The lattice parameter c and c-axis lattice thermal conductivity at 300 K in this table belong to 6 crystals of space group I-42d that contain sulfur and result from calculations with PET-OMAD-S in UPET.

```
crystal    c (Å)  c-axis lattice thermal conductivity at 300 K (W/(m K))
MgCdS2   11.4945                                                     7.7
CdZnS2   11.0669                                                    10.9
MgZnS2   10.9544                                                    12.8
AgGaS2   10.4756                                                     1.7
ZnBeS2   10.0730                                                    20.3
SiS2      8.6208                                                    10.4
```

The c-axis lattice thermal conductivity at 300 K and the lattice parameter c show no clear relation in this table. If you average the c-axis lattice thermal conductivity at 300 K over the 3 crystals that contain zinc, you get 14.7 W/(m K). For the remaining crystals you get 6.6 W/(m K). Of all entries, ZnBeS2 shows the highest c-axis lattice thermal conductivity at 300 K (20.3 W/(m K)) and AgGaS2 the lowest (1.7 W/(m K)).